## Table of maximum atomic spin moment, formation energy and volume per atom for crystals that contain manganese

We calculate the maximum atomic spin moment, formation energy and volume per atom of 16 crystals that contain manganese with PBE+U, using VASP, and collect the results below.

\begin{tabular}{lrrrr}
\hline
crystal & structure & max. spin moment of an atom (μB) & formation energy (eV/atom) & volume per atom (Å³) \\
\hline
CaMnF4 & I4/mcm & 4.7 & -3.58 & 13.25 \\
Ca2HfMnO6 & Fm-3m & 3.0 & -3.10 & 12.12 \\
KMn2F6 & Imma & 4.6 & -2.93 & 16.83 \\
Cs4MnNi3F12 & R-3m & 4.7 & -2.73 & 16.86 \\
Ca2LaMn4O8 & Amm2 & 4.4 & -2.46 & 14.29 \\
MnPO4 & Pnma & 3.9 & -2.45 & 11.51 \\
Ba2Mn3O5 & C2/m & 4.5 & -2.32 & 15.51 \\
TiMn2Ag6F18 & P-3m1 & 3.3 & -2.21 & 15.30 \\
MnZn2P2O9 & I4cm & 3.6 & -2.19 & 13.53 \\
LiMn8O13 & R-3 & 4.0 & -1.91 & 11.40 \\
YMn4Ni3O12 & Im-3 & 3.4 & -1.90 & 10.01 \\
K2Mn3GaO8 & C2/m & 4.0 & -1.83 & 13.02 \\
MnCrCd2O5 & Ima2 & 4.2 & -1.64 & 12.85 \\
NaMnNiO4 & Imma & 3.2 & -1.58 & 11.30 \\
Na3MnAgO3 & Cc & 4.4 & -1.37 & 16.92 \\
Eu2Mn3Cu9As7 & Pm & 6.7 & -0.29 & 16.36 \\
\hline
\end{tabular}

Na3MnAgO3 has the largest volume per atom in the table, at 16.92 Å³, and YMn4Ni3O12 the smallest, at 10.01 Å³. In general, where the volume per atom is larger, the maximum atomic spin moment is larger too. Compare TiMn2Ag6F18 and MnCrCd2O5. The volume per atom of TiMn2Ag6F18 is larger, 15.30 Å³ against 12.85 Å³, yet its maximum atomic spin moment of 3.3 μB is smaller than the 4.2 μB of MnCrCd2O5. The 11 crystals that contain oxygen have a mean volume per atom of 12.95 Å³, the others 15.72 Å³.